**Band gap and mean nearest-neighbour distance across crystals that contain potassium**

What follows is a table of 10 crystals that contain potassium. The band gap and mean nearest-neighbour distance in it were calculated at the LAK level with VASP 6.6.1.

```
crystal	structure	band gap (eV)	mean nearest-neighbour distance (Å)
KLaTiNbO6	F-43m	0.000	2.1575
KTaS3	cubic perovskite	0.000	2.6389
KAs2	cubic Laves	0.000	3.1346
KO2	I4/mmm	0.000	1.7651
KMgBi	P4/nmm	0.546	3.2546
KMnBi	P4/nmm	0.677	3.1829
KMgSb	P4/nmm	1.681	3.1739
KMgAs	P4/nmm	2.024	2.9665
KMgP	P4/nmm	2.640	2.8777
K2CaH4	I4/mmm	3.996	2.3571
```

In KMgP 2.640 eV, KMgAs 2.024 eV, KMgSb 1.681 eV, KMgBi 0.546 eV, one element is replaced by heavier members of the same group, and each step gives a smaller value of the band gap. Mean nearest-neighbour distance and band gap don't seem to be connected in any obvious way here.